## Exercise on crystals that contain hafnium: minimum direct gap and density

The table below lists the minimum direct gap and density of 12 crystals that contain hafnium, all calculated with r2SCAN in the unnamed code.

```
crystal            minimum direct gap (eV)  density (g/cm³)
HfC (P6_3mc)                          1.16           10.115
HfTiPb2O6 (I4mm)                      3.09            9.146
MgHfN2 (I4_1/amd)                     1.19            8.589
Hf2NbGaO8 (I-4)                       3.73            8.366
NaLaHf2O6 (Cmmm)                      3.87            7.624
NaLaHf2O6 (Fm-3m)                     3.28            7.463
Zr3HfO8 (P4/mmm)                      3.92            7.342
SrHfO3 (P6_3/mmc)                     4.31            7.187
BaSrZrHfO6 (P2/m)                     4.12            6.837
Ba3HfTi2O9 (Cmm2)                     2.88            6.788
ZrHfGe2O8 (I-4m2)                     5.10            6.426
MgHfAl2O6 (R32)                       4.53            6.261
```

Of the crystals in the table, ZrHfGe2O8 has the largest minimum direct gap, 5.10 eV, and HfC has the smallest, 1.16 eV. Compare the minimum direct gap with the density: where the first is larger, the second is usually lower. Compare NaLaHf2O6 (Cmmm) with Ba3HfTi2O9. Although NaLaHf2O6 (Cmmm) has the larger minimum direct gap of the two (3.87 eV against 2.88 eV), its density of 7.624 g/cm³ is higher than the 6.788 g/cm³ of Ba3HfTi2O9. Averaged over the 3 crystals that contain zirconium, the minimum direct gap is 4.38 eV. For the remaining crystals the average is 3.12 eV.